Calculations with PBE in VASP supplied the volume per atom and maximum atomic spin moment shown for the 16 crystals of space group Fmmm in this table. Mean atomic masses are listed for reference. They follow from the formulas rather than from the calculations.

| crystal | mean atomic mass (u) | volume per atom (Å³) | max. spin moment of an atom (μB) |
|---|---|---|---|
| Ca2FeRh4C4 | 54.15 | 12.72 | 0.67 |
| ScCoSn | 74.20 | 18.02 | 0.10 |
| VCuAu2 | 127.11 | 15.87 | 2.35 |
| Fe2Ru | 70.92 | 12.72 | 2.57 |
| Sr2Co5B4 | 46.65 | 12.21 | 0.00 |
| Fe4Co | 56.46 | 11.48 | 2.50 |
| Ba3Co8B6 | 55.78 | 12.61 | 0.00 |
| La2Ni2Rh3C4 | 68.36 | 13.23 | 0.00 |
| Ba2Ga3Co | 90.46 | 27.67 | 0.92 |
| La3Ni8B6 | 55.95 | 12.30 | 0.00 |
| La2Ni5Si4 | 62.15 | 16.01 | 0.00 |
| Sc4Mn4Si7 | 39.74 | 14.67 | 1.48 |
| Ca2Ga3Co | 58.04 | 20.90 | 0.48 |
| Mn | 54.94 | 11.21 | 1.46 |
| Li4TlCo | 48.51 | 17.02 | 1.46 |
| La2Mn5C4 | 54.60 | 11.91 | 1.84 |

Although VCuAu2 and La2Ni5Si4 are almost equal in volume per atom (15.87 Å³ and 16.01 Å³), they differ markedly in maximum atomic spin moment (2.35 μB and 0.00 μB). No consistent pattern links the maximum atomic spin moment to the volume per atom among these crystals.

The volumes calculated with PBE are usually slightly too large, so the resulting densities are slightly too low.